Chromium vacancies and their calculated outward shift of the neighbours, defect formation energy, maximum shift of a host atom and maximum atomic spin moment

The following table gives outward shift of the neighbours, defect formation energy, maximum shift of a host atom and maximum atomic spin moment for 13 chromium vacancies. The values were obtained from PBEsol calculations performed with VASP 6.6.1.

```json
[
  {"crystal": "CrB2", "crystal structure": "P6/mmm", "defect": "Cr vacancy, cell of 23 atoms", "mean outward shift of neighbours (Å)": 0.0, "defect formation energy (eV)": -0.04, "max. shift of a host atom (Å)": 0.041, "max. spin moment of an atom (μB)": 0.742},
  {"crystal": "Ti3CrN4", "crystal structure": "P4/mmm", "defect": "Cr vacancy, cell of 31 atoms", "mean outward shift of neighbours (Å)": 0.1, "defect formation energy (eV)": 0.68, "max. shift of a host atom (Å)": 0.078, "max. spin moment of an atom (μB)": 1.916},
  {"crystal": "Cr2CdSe4", "crystal structure": "spinel", "defect": "Cr vacancy, cell of 27 atoms", "mean outward shift of neighbours (Å)": 0.1, "defect formation energy (eV)": 2.80, "max. shift of a host atom (Å)": 0.095, "max. spin moment of an atom (μB)": 2.933},
  {"crystal": "CrN", "crystal structure": "I4/mmm", "defect": "Cr vacancy, cell of 31 atoms", "mean outward shift of neighbours (Å)": 0.1, "defect formation energy (eV)": 1.43, "max. shift of a host atom (Å)": 0.105, "max. spin moment of an atom (μB)": 2.080},
  {"crystal": "MnCrO4", "crystal structure": "Cmmm", "defect": "Cr vacancy, cell of 23 atoms", "mean outward shift of neighbours (Å)": 0.1, "defect formation energy (eV)": 6.50, "max. shift of a host atom (Å)": 0.179, "max. spin moment of an atom (μB)": 2.247},
  {"crystal": "Cr2Se3", "crystal structure": "R-3", "defect": "Cr vacancy (site 3 of 3), cell of 29 atoms", "mean outward shift of neighbours (Å)": -0.1, "defect formation energy (eV)": 0.50, "max. shift of a host atom (Å)": 0.197, "max. spin moment of an atom (μB)": 2.665},
  {"crystal": "CrFeO3", "crystal structure": "R32", "defect": "Cr vacancy, cell of 39 atoms", "mean outward shift of neighbours (Å)": 0.2, "defect formation energy (eV)": 3.38, "max. shift of a host atom (Å)": 0.211, "max. spin moment of an atom (μB)": 3.559},
  {"crystal": "CrGaO3", "crystal structure": "R3c", "defect": "Cr vacancy, cell of 39 atoms", "mean outward shift of neighbours (Å)": 0.1, "defect formation energy (eV)": 4.33, "max. shift of a host atom (Å)": 0.227, "max. spin moment of an atom (μB)": 2.711},
  {"crystal": "CrHO2", "crystal structure": "Cm", "defect": "Cr vacancy, cell of 31 atoms", "mean outward shift of neighbours (Å)": 0.2, "defect formation energy (eV)": 3.91, "max. shift of a host atom (Å)": 0.229, "max. spin moment of an atom (μB)": 2.548},
  {"crystal": "Cr2CoO4", "crystal structure": "spinel", "defect": "Cr vacancy, cell of 27 atoms", "mean outward shift of neighbours (Å)": 0.2, "defect formation energy (eV)": 2.61, "max. shift of a host atom (Å)": 0.246, "max. spin moment of an atom (μB)": 2.797},
  {"crystal": "NaCrO2", "crystal structure": "R-3m", "defect": "Cr vacancy, cell of 27 atoms", "mean outward shift of neighbours (Å)": 0.2, "defect formation energy (eV)": 2.62, "max. shift of a host atom (Å)": 0.251, "max. spin moment of an atom (μB)": 2.438},
  {"crystal": "ZnCr2O4", "crystal structure": "spinel", "defect": "Cr vacancy, cell of 27 atoms", "mean outward shift of neighbours (Å)": 0.2, "defect formation energy (eV)": 3.16, "max. shift of a host atom (Å)": 0.267, "max. spin moment of an atom (μB)": 2.758},
  {"crystal": "Cr3WO8", "crystal structure": "Cmmm", "defect": "Cr vacancy (site 1 of 2), cell of 23 atoms", "mean outward shift of neighbours (Å)": 0.2, "defect formation energy (eV)": 4.89, "max. shift of a host atom (Å)": 0.269, "max. spin moment of an atom (μB)": 2.266}
]
```

Among the crystals listed, the Cr vacancy in Cr3WO8 has the largest maximum shift of a host atom (0.269 Å) and the Cr vacancy in CrB2 the smallest (0.041 Å). The table shows a tendency for maximum shift of a host atom and outward shift of the neighbours to increase together: where the maximum shift of a host atom is larger, the outward shift of the neighbours is mostly larger. The tendency does not hold for the Cr vacancy in Cr2Se3 compared with the Cr vacancy in Ti3CrN4. Although the maximum shift of a host atom of the Cr vacancy in Cr2Se3 is larger, 0.197 Å as opposed to 0.078 Å, its outward shift of the neighbours of -0.1 Å is smaller than the 0.1 Å of the Cr vacancy in Ti3CrN4. Averaged over the 8 crystals that contain oxygen, the maximum shift of a host atom is 0.235 Å. For the remaining crystals the mean is 0.103 Å.

All defects are neutral, and their energies refer to atoms exchanged with the pure elements.